8 crystals that contain sulfur, each with its density, Fermi velocity and volume per atom. The numbers come from my vdW-DF-C09 calculations in SIESTA.

```
crystal           density (g/cm³)  mean Fermi velocity (×10⁵ m/s)  volume per atom (Å³)
HfTeS (P3m1)                 7.37                             3.8                  25.4
HgSnS2 (P4/mmm)              7.25                             7.9                  22.0
CdSnS2 (P4/mmm)              5.61                             6.8                  21.9
ZnSnS2 (P4/mmm)              5.11                             7.8                  20.2
CuBiS2 (Amm2)                6.94                             4.2                  20.1
NbSeS (R3m)                  5.67                             2.2                  19.9
TaS2 (CdI2 type)             7.36                             5.5                  18.4
NbS2 (CdI2 type)             4.72                             4.8                  18.4
```

In this table the Fermi velocity does not follow the volume per atom in any clear way.